# Crystals that contain silicon: Young's modulus and Debye temperature

Below you'll find Young's modulus and Debye temperature for 13 crystals that contain silicon. These are calculated values (MACE-MPA-0, run in MACE 0.3.16).

```
crystal	structure	Young's modulus (GPa)	elastic Debye temperature (K)
LuSiO	R-3m	200.3	426.55
Pt2SiGe	P2_1/c	139.3	266.91
Co3PdSi2Ge2	Pm	187.7	432.09
CoNiSi2Ge2	R-3m	134.4	391.75
Si6GeSn2C3	Cm	96.5	383.87
Ta5Nb5Si6	I-4	342.2	481.84
Si2GeSnO8	P-1	361.5	804.32
SiGeSn2O8	Imm2	242.3	595.38
Si2GeSnO8	P1	57.5	355.88
Nb2Mo2Si5Ge3	Amm2	318.6	584.52
Nb2CuSi2	Immm	271.4	526.72
Co2Ni2RuSi10	Imm2	127.1	426.08
PtIrSi	Pm	121.1	227.43
```

The highest Young's modulus here belongs to Si2GeSnO8 (P-1), at 361.5 GPa. The lowest Young's modulus belongs to Si2GeSnO8 (P1), at 57.5 GPa. Broadly, the crystals with a higher Young's modulus are the ones with a higher Debye temperature, though there are exceptions. Ta5Nb5Si6 doesn't fit that tendency. Its Young's modulus is higher than that of SiGeSn2O8 (342.2 GPa against 242.3 GPa), yet its Debye temperature is lower (481.84 K against 595.38 K). Pt2SiGe and Si6GeSn2C3 are another exception: Pt2SiGe has the higher Young's modulus (139.3 GPa against 96.5 GPa), but its Debye temperature is lower (266.91 K against 383.87 K).